## Summary of density and band gap for crystals of two elements

For 10 crystals of two elements we calculated the density and band gap with r2SCAN+rVV10, running VASP 6.6.1, and the results are summarised below.

| crystal | density (g/cm³) | band gap (eV) |
|---|---|---|
| KI (rock salt) | 3.21 | 4.6 |
| CsH (CsCl type) | 4.18 | 3.1 |
| SiC (P6_3mc) | 3.23 | 2.6 |
| TiO2 (I4_1/amd) | 3.89 | 2.5 |
| SnS2 (CdI2 type) | 4.39 | 1.8 |
| TiAl (CsCl type) | 3.91 | 0.0 |
| Al2Cu (P4/mmm) | 4.12 | 0.0 |
| AlCo (CsCl type) | 6.39 | 0.0 |
| CuI (CsCl type) | 6.63 | 0.0 |
| MoS2 (CdI2 type) | 4.96 | 0.0 |

The density generally runs against the band gap: where one is larger, the other is usually lower. Not every pair fits. SnS2 has a band gap of 1.8 eV and TiAl one of 0.0 eV, yet the density of SnS2 (4.39 g/cm³) is higher than that of TiAl (3.91 g/cm³). Averaged over the 3 crystals that contain aluminium, the band gap is 0.0 eV. For the others it is 2.1 eV.